Calculated band gaps of crystals that contain oxygen

Values of band gaps for 11 crystals that contain oxygen are given below. They were calculated with PySCF at the LDA level. Structures were taken from an earlier relaxation with r2SCAN+rVV10. The mean atomic mass is not a calculated result. It follows from the formula.

```
crystal  structure  mean atomic mass (u)  band gap (eV)
SnO         P4/nmm                 67.35          0.000
SnO         Pmn2_1                 67.35          1.285
SnO           Cmce                 67.35          1.230
SnO      rock salt                 67.35          0.000
GeSnO2        P4mm                 55.83          0.544
NiPtO4       P-3m1                 52.96          0.378
GeO         P4/nmm                 44.31          0.824
GeSnO4       P-3m1                 42.56          1.773
NiO2     CdI2 type                 30.23          0.700
CoH2O2       P-3m1                 18.59          0.000
NiH2O2       P-3m1                 18.54          0.825
```

Knowing the mean atomic mass of a crystal here says little about its band gap. CoH2O2 and NiH2O2 have nearly the same mean atomic mass, 18.59 u and 18.54 u. Their band gaps differ clearly: 0.000 eV against 0.825 eV.